### Distance to the site's neighbours and change in volume per atom of point defects in crystals that contain titanium

Below, the distance to the site's neighbours and change in volume per atom of 7 point defects in crystals that contain titanium are shown. These values were obtained from GFN1-xTB calculations in tblite.

```
crystal,crystal structure,defect,mean distance to neighbours (Å),change in volume (%)
HfTi4N5,R-3m,5% O,2.167,0.227
TiC,rock salt,"N-doped, cell of 32 atoms",2.139,-0.382
Ti3CN2,P2_1/m,25% B,2.167,2.927
Ti2CN,Pmmm,16.7% Zr,2.134,1.246
Ti2C,I4_1/amd,"N-doped, cell of 24 atoms",2.113,-0.459
TiN,rock salt,"H-doped, cell of 32 atoms",2.028,-0.433
Ti4C3,C2/m,"6.25% Pb, +3% biaxial strain in the (10-10) plane",2.309,2.418
```

The change in volume per atom and the distance to the site's neighbours tend to rise together. A larger change in volume per atom is mostly found with a larger distance to the site's neighbours. Ti3CN2 with 25% B is an exception. Its change in volume per atom is larger than that of Ti4C3 with 6.25% Pb (2.927 % against 2.418 %). Yet its distance to the site's neighbours, 2.167 Å, is smaller than that of Ti4C3 with 6.25% Pb, 2.309 Å. Of all entries, the change in volume per atom of Ti3CN2 with 25% B is largest (2.927 %). That of N-doped Ti2C is smallest (−0.459 %).